VASP was used with LDA to calculate the birefringence, minimum optical phonon frequency and static permittivity of the 10 crystals that contain oxygen tabulated below. Unlike the other columns, the mean atomic mass comes straight from the composition and involves no calculation of the crystal.

| crystal | birefringence, extraordinary less ordinary index | min. optical phonon at Γ (cm⁻¹) | static relative permittivity | mean atomic mass (u) |
|---|---|---|---|---|
| AlCuO2 (R-3m) | -0.3553 | 156 | 9.3 | 30.6 |
| ZrGeO4 (I-4m2) | 0.0229 | 161 | 12.2 | 38.0 |
| MgHfO3 (P4mm) | -0.0101 | 59 | 33.7 | 50.2 |
| LuYO3 (P3m1) | -0.0333 | 128 | 17.6 | 62.4 |
| NaLaO2 (R-3m) | -0.2583 | 108 | 18.7 | 48.5 |
| La2O3 (P-3m1) | -0.0093 | 108 | 24.0 | 65.2 |
| SiO2 (rutile) | 0.0485 | 217 | 10.1 | 20.0 |
| MgZnO2 (P-4m2) | -0.0286 | 185 | 7.0 | 30.4 |
| ZrO2 (rutile) | 0.1375 | 106 | 31.9 | 41.1 |
| YScO3 (P3m1) | -0.0662 | 166 | 20.0 | 36.4 |

At 217 cm⁻¹, the minimum optical phonon frequency of SiO2 is the highest in the table, whereas that of MgHfO3, at 59 cm⁻¹, is the lowest. Crystals with a higher minimum optical phonon frequency generally have a lower static permittivity, although the pattern is not without exceptions.

One counter-example is YScO3, whose minimum optical phonon frequency of 166 cm⁻¹ is higher than the 156 cm⁻¹ of AlCuO2. Even so, its static permittivity is higher, at 20.0 compared with 9.3. NaLaO2 (108 cm⁻¹) and ZrO2 (106 cm⁻¹) are almost matched in minimum optical phonon frequency, yet their static permittivity differs noticeably, at 18.7 and 31.9 respectively.